Listed below are the electron affinity and band gap of 6 films that contain oxygen, as calculated using revPBE and the SIESTA 5.4.2 code. These calculations were performed on structures relaxed earlier with r2SCAN.

| crystal | crystal structure | film | electron affinity (eV) | band gap (eV) |
|---|---|---|---|---|
| NbAlO4(010) | Pbcn | 11.3 Å | 3.8 | 2.674 |
| HfSnO4(110) | I4_1md | 9.7 Å | 5.0 | 2.490 |
| Na3PN2O6(010) | Imm2 | 15.7 Å | 2.6 | 2.336 |
| Sc2TaNbO8(001) | Immm | 3.4 Å | 3.8 | 2.075 |
| CdSnO3(11-20) | R-3 | 5.5 Å | 4.8 | 1.475 |
| ZrSO(101) | P4/nmm | 9.3 Å | 3.7 | 1.391 |

We find no systematic dependence of the band gap on the electron affinity among these crystals. Of all entries, HfSnO4(110) shows the largest electron affinity, 5.0 eV, and Na3PN2O6(010) the smallest, 2.6 eV.